The table below lists the formation energy, mean nearest-neighbour distance and density of 7 crystals that contain cadmium, all of which I calculated with rev-vdW-DF2 in VASP.

```
crystal      structure  formation energy (eV/atom)  mean nearest-neighbour distance (Å)  density (g/cm³)
CdBi2Sb2Te7       P3m1                      -0.198                                 3.06              7.1
CdSnS2           P-6m2                      -0.355                                 2.56              4.0
ZnCdPBr            R3m                      -0.381                                 2.61              5.3
CdCu2Pb3O6        P4mm                      -0.944                                 2.15              8.4
Cd2Bi2Se5        P-3m1                      -0.444                                 2.86              7.3
CdCoCl4           C2/m                      -0.930                                 2.48              3.9
CdPbTe2          P-3m1                      -0.226                                 2.94              6.6
```

When I compared the formation energy with the mean nearest-neighbour distance, a higher formation energy was most of the time linked to a larger mean nearest-neighbour distance. For CdSnS2 and Cd2Bi2Se5, the relation is reversed. The formation energy of CdSnS2 is higher (-0.355 eV/atom against -0.444 eV/atom), but its mean nearest-neighbour distance is smaller (2.56 Å against 2.86 Å). Of all the crystals in the table, CdBi2Sb2Te7 has the largest mean nearest-neighbour distance (3.06 Å) and CdCu2Pb3O6 the smallest (2.15 Å).